### Calculated values of volume per atom, density and formation energy for crystals of space group P4/mmm

The table below lists the volume per atom, density and formation energy of 12 crystals of space group P4/mmm, which I calculated with WC in GPAW 26.7.0. The mean atomic mass follows from the formula alone and is not a result of the calculations.

```
crystal    volume per atom (Å³)  density (g/cm³)  formation energy (eV/atom)  mean atomic mass (u)
Zr2NiAg                    17.5            8.295                     -0.2146                  87.3
FeNiAu2                    14.3           14.753                      0.1309                 127.1
NbMoGe4                    15.5            8.578                     -0.3002                  79.9
BaZrGa2O6                  11.5            6.683                     -2.2604                  46.4
Ca2MgPN                    18.4            2.697                     -1.0050                  29.9
BaZrAl2O6                  10.5            5.996                     -2.9532                  37.9
LiInO                      13.4            5.703                     -1.1432                  45.9
LaPbBi2                    30.0           10.569                     -0.5790                 191.0
Al2Ir                      17.0            8.035                     -0.6372                  82.1
Ca2MgSbN                   20.3            3.925                     -1.0130                  48.0
LiSbS2                     19.5            4.102                     -0.6960                  48.2
ScAlAs2                    19.4            4.754                     -0.7542                  55.4
```

FeNiAu2 has the highest density in the table, at 14.753 g/cm³, while the lowest density, 2.697 g/cm³, belongs to Ca2MgPN. In general, the mean atomic mass is higher where the density is higher, though not in every case.

This does not hold for BaZrGa2O6 and ScAlAs2. Although the density of BaZrGa2O6 is higher (6.683 g/cm³ compared with 4.754 g/cm³), its mean atomic mass of 46.4 u is lower than the 55.4 u of ScAlAs2. The lower density of ScAlAs2 compared with BaZrGa2O6 comes from its volume per atom, 19.4 Å³ against 11.5 Å³. This outweighs the heavier atoms of ScAlAs2.